The table lists surface energy and mean nearest-neighbour distance for 16 films that contain aluminium, calculated with PET-OMat-S in UPET.

| crystal | crystal structure | film | surface energy (J/m²) | mean nearest-neighbour distance (Å) |
|---|---|---|---|---|
| Al2PN(11-20) | P3m1 | 7.0 Å | 0.4 | 1.9694 |
| AlInAs2(11-20) | R3m | 4.2 Å | 0.4 | 2.4810 |
| AlSb(10-10) | wurtzite | 7.5 Å | 0.5 | 2.6469 |
| Al2In3As2P3(11-20) | R3m | 6.2 Å | 0.6 | 2.4792 |
| AlGa3InP5(11-20) | R3m | 7.8 Å | 0.7 | 2.3758 |
| BaAl4(100) | I4/mmm | 6.8 Å | 0.7 | 2.8514 |
| AlB4As5(11-20) | R3m | 3.5 Å | 0.7 | 2.0226 |
| AlCu(100) | C2/m | 17.3 Å | 0.8 | 2.5816 |
| Al2AsP(11-20) | R3m | 5.9 Å | 0.8 | 2.3794 |
| AlPO4(100) | I-4 | 10.1 Å | 1.1 | 1.5825 |
| MnAlGe(100) | P4/nmm | 5.8 Å | 1.3 | 2.5071 |
| MgAl2Cu(001) | Cmcm | 7.0 Å | 1.4 | 2.5376 |
| AlCo2Cu2(110) | Imm2 | 8.3 Å | 1.5 | 2.4501 |
| AlCo2Ir(010) | Immm | 6.1 Å | 1.9 | 2.4555 |
| GaAlN2(100) | Pmn2_1 | 6.3 Å | 1.9 | 1.8500 |
| Sc2AlN3(001) | Immm | 9.2 Å | 2.4 | 2.0573 |

Mean surface energy: 0.6 J/m² for the 3 crystals that contain indium, 1.2 J/m² for the rest. No clear connection between surface energy and mean nearest-neighbour distance is apparent here.